Germanium vacancies: maximum shift of a host atom and density of states near the Fermi level

This record gives calculated maximum shift of a host atom and density of states near the Fermi level for 14 germanium vacancies. The calculations were run in the unnamed plane-wave code with PBEsol.

| crystal | crystal structure | defect | max. shift of a host atom (Å) | DOS within 0.4 eV of the Fermi level (states/eV per atom) |
|---|---|---|---|---|
| Si3Ge7C4 | R3m | Ge vacancy (site 5 of 7), cell of 41 atoms | 0.438 | 0.194 |
| Si3Ge2SnC2 | P3m1 | Ge vacancy (site 2 of 2), cell of 31 atoms | 0.535 | 0.171 |
| Ge | R-3 | Ge vacancy (site 2 of 2), cell of 31 atoms | 0.728 | 0.233 |
| NbNiGe2 | P4/nmm | Ge vacancy (4-fold site), cell of 31 atoms | 0.157 | 0.629 |
| LaRhGe3 | Fmm2 | Ge vacancy (5-fold site), +1.2% biaxial strain in the (110) plane, cell of 24 atoms | 0.102 | 0.357 |
| Ge11Sn5 | Pmm2 | Ge vacancy (site 4 of 7), cell of 31 atoms | 0.720 | 0.216 |
| Pt2SiGe | Pmc2_1 | Ge vacancy, cell of 31 atoms | 0.187 | 0.251 |
| HfTiSiGe | Pm | Ge vacancy (next to 3 Hf, 2 Si and 4 Ti), cell of 31 atoms | 0.226 | 0.496 |
| Ti10Si3Ge3 | P-62m | Ge vacancy, cell of 31 atoms | 0.106 | 0.841 |
| GeSb2Te4 | R-3m | Ge vacancy, cell of 27 atoms | 0.388 | 0.447 |
| GeSnAsP | Cm | Ge vacancy, cell of 35 atoms | 0.174 | 0.338 |
| TiSiGe | Fdd2 | Ge vacancy, cell of 35 atoms | 0.172 | 0.463 |
| Hf3Ge2 | P4/mbm | Ge vacancy, cell of 39 atoms | 0.098 | 0.687 |
| WSiGe | Amm2 | Ge vacancy (next to 2 Ge, 3 Si and 5 W), cell of 23 atoms | 0.207 | 0.353 |

The maximum shift of a host atom ranged from 0.098 Å for the Ge vacancy in Hf3Ge2 to 0.728 Å for the Ge vacancy in Ge. As a rule, where the maximum shift of a host atom was larger, the density of states near the Fermi level was lower.

The trend did not hold for the Ge vacancy in HfTiSiGe compared with the Ge vacancy in LaRhGe3. Although the Ge vacancy in HfTiSiGe had the larger maximum shift of a host atom (0.226 Å versus 0.102 Å), its density of states near the Fermi level (0.496 states/eV per atom) was higher than that of the Ge vacancy in LaRhGe3 (0.357 states/eV per atom). The tendency also failed for the Ge vacancy in GeSb2Te4 compared with the Ge vacancy in Pt2SiGe. The maximum shift of a host atom was larger for the Ge vacancy in GeSb2Te4, at 0.388 Å against 0.187 Å for the Ge vacancy in Pt2SiGe, and yet the density of states near the Fermi level of the Ge vacancy in GeSb2Te4, at 0.447 states/eV per atom, was higher than the 0.251 states/eV per atom of the Ge vacancy in Pt2SiGe. The 3 crystals that contain tin had a mean maximum shift of a host atom of 0.476 Å, the others one of 0.255 Å.